### The minimum direct gap, bulk modulus and shear modulus of crystals of space group Imm2 that contain germanium

Calculations with PBEsol in GPAW supplied the minimum direct gap, bulk modulus and shear modulus of the 6 crystals of space group Imm2 that contain germanium shown in the table.

```
crystal    minimum direct gap (eV)  bulk modulus (GPa)  shear modulus (GPa)
Si2Ge3Sn                      0.53                70.8                 46.9
SiGe2                         0.97                77.6                 53.8
Si4GeSn                       0.23                77.8                 49.6
Si5Ge                         0.92                89.8                 59.6
SiGeSn2O8                     1.66               213.2                 99.2
SiGe2SnO8                     1.71               236.1                124.0
```

Where the minimum direct gap is larger, the shear modulus is usually higher too. Take Si2Ge3Sn and Si4GeSn. The minimum direct gap of Si2Ge3Sn is larger, 0.53 eV against 0.23 eV, but its shear modulus, 46.9 GPa, is lower than that of Si4GeSn, 49.6 GPa. Of all entries, the largest minimum direct gap belongs to SiGe2SnO8 (1.71 eV) and the smallest minimum direct gap to Si4GeSn (0.23 eV).